### Crystals that contain manganese compared by density and volume per atom

The table lists density and volume per atom for 6 crystals that contain manganese, calculated with RPBE in VASP. The mean atomic mass is given by the formula rather than calculated.

| crystal | structure | mean atomic mass (u) | density (g/cm³) | volume per atom (Å³) |
|---|---|---|---|---|
| MnFe2N2 | P-3m1 | 39 | 6.87 | 9.4 |
| MnAs | NiAs type | 65 | 6.34 | 17.0 |
| MnO | rock salt | 35 | 5.09 | 11.6 |
| SrMn2P2 | P-3m1 | 52 | 4.52 | 19.1 |
| MnO | zinc blende | 35 | 4.11 | 14.3 |
| MnF2 | rutile | 31 | 3.60 | 14.3 |

Crystals with a higher mean atomic mass tend to have a higher density. The tendency fails for MnAs compared with MnFe2N2. Its mean atomic mass is higher (65 u against 39 u), but its density is lower (6.34 g/cm³ against 6.87 g/cm³). MnAs has the heavier atoms but is still the less dense of the two, because its atoms take up more room: 17.0 Å³ per atom against 9.4 Å³ for MnFe2N2. Of all entries, MnFe2N2 reaches the highest density, 6.87 g/cm³, while MnF2 has the lowest density, 3.60 g/cm³.

RPBE usually gives volumes slightly larger than measured, and so densities slightly too low.